# Crystals of space group P-4m2 that contain bismuth: maximum atomic spin moment and mean nearest-neighbour distance

The table lists the maximum atomic spin moment and mean nearest-neighbour distance of 8 crystals of space group P-4m2 that contain bismuth, calculated with PBEsol in VASP.

| crystal | max. spin moment of an atom (μB) | mean nearest-neighbour distance (Å) |
|---|---|---|
| Gd2AuBi4 | 6.740 | 3.025 |
| Ca2ZrMnBi4 | 3.455 | 3.066 |
| BiVO4 | 0.864 | 2.107 |
| Mn2NiCuBiSb | 3.871 | 2.570 |
| Ca2ScMnBi4 | 3.698 | 3.078 |
| Ca2HfMnBi4 | 3.385 | 3.052 |
| Mn2NiCuBi2 | 3.898 | 2.611 |
| Zr2FeBiTe2 | 2.430 | 2.898 |

Comparing maximum atomic spin moment with mean nearest-neighbour distance for these crystals gave no clear tendency in either direction. The largest mean nearest-neighbour distance was found for Ca2ScMnBi4, at 3.078 Å. The smallest mean nearest-neighbour distance belonged to BiVO4, at 2.107 Å.